## Calculated band gap and electron affinity of films with (100) faces

Calculations with PBE+D3 in VASP give the band gap and electron affinity of the 11 films with (100) faces collected in the table. The geometries were not relaxed with the method used here but beforehand with PBEsol.

| crystal | crystal structure | film | band gap (eV) | electron affinity (eV) |
|---|---|---|---|---|
| K2Na3Cl5(100) | I4/mmm | 6.3 Å | 4.04 | 1.8 |
| Zn2NCl(100) | Pna2_1 | 9.1 Å | 1.87 | 3.8 |
| GeO2(100) | rutile | 8.9 Å | 2.24 | 6.2 |
| Li2CdSiO4(100) | C2/m | 14.4 Å | 1.74 | 0.9 |
| Al3As2P(100) | I-4m2 | 4.0 Å | 1.93 | 3.7 |
| AlGaInSb3(100) | Imm2 | 11.1 Å | 0.49 | 4.1 |
| MgGeN2(100) | Pna2_1 | 8.3 Å | 1.38 | 3.5 |
| BaTe3(100) | P-42_1m | 15.8 Å | 0.92 | 4.0 |
| Al2O3(100) | C2/m | 17.2 Å | 4.31 | 2.5 |
| Al4GaAs5(100) | I-4 | 13.5 Å | 0.58 | 4.3 |
| Ga2O3(100) | C2/m | 17.9 Å | 2.24 | 4.8 |

Looking down the column for electron affinity, we find the largest value for GeO2(100) (6.2 eV) and the smallest for Li2CdSiO4(100) (0.9 eV). Knowing the band gap of a crystal in this table tells us little about its electron affinity.